The table below lists the band gaps of 11 crystals of space group R-3m that contain oxygen, calculated with LDA in ABINIT. The structures were not relaxed in these runs. They had been relaxed earlier with PBEsol. No calculation was needed for the mean atomic mass, which followed from the formula.

\begin{tabular}{lrr}
\hline
crystal & band gap (eV) & mean atomic mass (u) \\
\hline
InAuO2 & 0.0 & 85.9 \\
Ni3Pb2O2 & 0.0 & 88.9 \\
AgBiO2 & 0.0 & 87.2 \\
InAgO2 & 0.3 & 63.7 \\
GaCuO2 & 0.9 & 41.3 \\
Ba2CuIO2 & 2.1 & 82.9 \\
Ba2CuBrO2 & 2.2 & 75.0 \\
Ba2CuClO2 & 2.2 & 67.6 \\
HfSnO4 & 2.3 & 60.2 \\
MgZnO2 & 2.7 & 30.4 \\
ZrHfO4 & 3.4 & 55.6 \\
\hline
\end{tabular}

Crystals with a larger band gap generally had a lower mean atomic mass. Against the tendency, Ba2CuBrO2 shows a larger band gap than GaCuO2 (2.2 eV vs. 0.9 eV), while its mean atomic mass is higher (75.0 u vs. 41.3 u).